The work function, mean nearest-neighbour distance, surface energy and density of states near the Fermi level shown here for 11 films that contain tantalum are calculated values. The unnamed code was used, with LDA as the method.

| crystal | crystal structure | film | work function (eV) | mean nearest-neighbour distance (Å) | surface energy (J/m²) | DOS within 0.2 eV of the Fermi level (states/eV per atom) |
|---|---|---|---|---|---|---|
| TaNbC2(11-20) | P-6m2 | 3.7 Å | 4.22 | 2.042 | 2.53 | 0.3 |
| TaGeC2(10-10) | P6_3mc | 11.3 Å | 4.99 | 1.969 | 1.92 | 0.3 |
| TaN(10-10) | P-62m | 7.4 Å | 4.55 | 2.063 | 3.17 | 0.4 |
| Ta2AsP(010) | Imm2 | 10.1 Å | 4.91 | 2.495 | 2.99 | 0.5 |
| TiTa3C3(11-20) | R3m | 7.7 Å | 4.12 | 2.060 | 3.92 | 0.6 |
| Ta2Nb4C3(110) | C2/m | 8.9 Å | 3.90 | 2.107 | 3.39 | 0.6 |
| TiTaSi2(100) | Cmmm | 10.5 Å | 4.32 | 2.538 | 2.29 | 0.6 |
| TaNbN2(100) | Imm2 | 4.4 Å | 4.23 | 2.080 | 3.55 | 0.8 |
| YTaC2(10-10) | R-3m | 4.7 Å | 4.17 | 2.109 | 3.73 | 0.8 |
| TaRe(100) | Cmmm | 9.4 Å | 4.29 | 2.606 | 3.87 | 0.9 |
| TaW(100) | Cmmm | 9.6 Å | 4.30 | 2.670 | 3.94 | 1.2 |

In general, the density of states near the Fermi level is higher where the surface energy is higher. This does not hold for every pair. TaN(10-10) has a higher surface energy than TiTaSi2(100) (3.17 J/m² against 2.29 J/m²), but a lower density of states near the Fermi level (0.4 states/eV per atom against 0.6 states/eV per atom).

The tendency is also broken by TiTa3C3(11-20) and TaNbN2(100). With 3.92 J/m², the surface energy of TiTa3C3(11-20) is higher than the 3.55 J/m² of TaNbN2(100), whereas its density of states near the Fermi level of 0.6 states/eV per atom is lower than the 0.8 states/eV per atom of TaNbN2(100). TiTa3C3(11-20) and TaW(100) have nearly the same surface energy (3.92 J/m² and 3.94 J/m²) but clearly different density of states near the Fermi level values (0.6 states/eV per atom and 1.2 states/eV per atom).